# Calculated minimum direct gaps of crystals that contain nitrogen

Calculations with PBEsol+D3 in GPAW 26.7.0 supplied the minimum direct gaps shown below for 11 crystals that contain nitrogen. The geometries were taken from an earlier relaxation with PBEsol. The mean atomic mass requires no calculation beyond the formula itself.

<table>
<tr><th>crystal</th><th>structure</th><th>mean atomic mass (u)</th><th>minimum direct gap (eV)</th></tr>
<tr><td>Ba2ZnN2</td><td>I4/mmm</td><td>73.6</td><td>0.421</td></tr>
<tr><td>Ge2SiN4</td><td>P2_1/m</td><td>32.8</td><td>2.975</td></tr>
<tr><td>AlIn5N6</td><td>Cm</td><td>57.1</td><td>0.150</td></tr>
<tr><td>AlGaInN3</td><td>P2_1</td><td>42.3</td><td>1.710</td></tr>
<tr><td>BN</td><td>wurtzite</td><td>12.4</td><td>8.269</td></tr>
<tr><td>Si2GeN4</td><td>Imma</td><td>26.4</td><td>1.794</td></tr>
<tr><td>Si5GeN8</td><td>Pm</td><td>23.2</td><td>4.175</td></tr>
<tr><td>NaSi2N3</td><td>Cmc2_1</td><td>20.2</td><td>4.338</td></tr>
<tr><td>AlN</td><td>wurtzite</td><td>20.5</td><td>4.076</td></tr>
<tr><td>CaSi6N8</td><td>Imm2</td><td>21.4</td><td>3.485</td></tr>
<tr><td>ZnGeN2</td><td>Pna2_1</td><td>41.5</td><td>1.869</td></tr>
</table>

The minimum direct gap is largest for BN and smallest for AlIn5N6, the two values being 8.269 eV and 0.150 eV. Crystals with a larger minimum direct gap tend to have a lower mean atomic mass, although the relation is not strict. Compared with AlIn5N6, Ba2ZnN2 has the larger minimum direct gap (0.421 eV against 0.150 eV) and yet the higher mean atomic mass (73.6 u against 57.1 u).